### Calculated volume per atom and band gap of crystals that contain oxygen

Here we present volume per atom and band gap for 18 crystals that contain oxygen, all calculated with PBEsol in VASP.

```
crystal                volume per atom (Å³)  band gap (eV)
CO2 (I-42d)                             7.6            7.6
SiO2 (P3_121)                          12.8            5.7
Al7GaO12 (P1)                           8.7            5.3
H8C2O (P1)                              8.9            4.9
HfO2 (P4_2/nmc)                        10.8            4.6
MgH8C2S2N2O4 (P2_1/c)                  12.4            4.4
Mg2H2O3 (P-3m1)                         8.4            3.9
ZrO2 (fluorite)                        10.8            3.3
MgO2 (R-3m)                            10.0            2.5
SnO2 (P4_2/mnm)                        12.2            0.9
SnO (rock salt)                        16.0            0.6
Cu2O (Pn-3m)                           12.6            0.6
SnO (CsCl type)                        14.6            0.1
Si3O (R-3c)                            12.5            0.0
Ga2O (P-3m1)                           14.9            0.0
ZrO3 (ReO3 type)                       17.6            0.0
Zr2O (Pn-3m)                           18.4            0.0
Sn2O (Pn-3m)                           22.3            0.0
```

The volume per atom and the band gap broadly move in opposite directions: where the volume per atom is larger, the band gap is mostly smaller. SiO2 and MgO2 go against this trend: SiO2 has the larger volume per atom of the two (12.8 Å³ against 10.0 Å³), yet its band gap is larger (5.7 eV against 2.5 eV). The volume per atom hardly separates MgH8C2S2N2O4 (12.4 Å³) from Si3O (12.5 Å³), whereas the band gap does (4.4 eV versus 0.0 eV).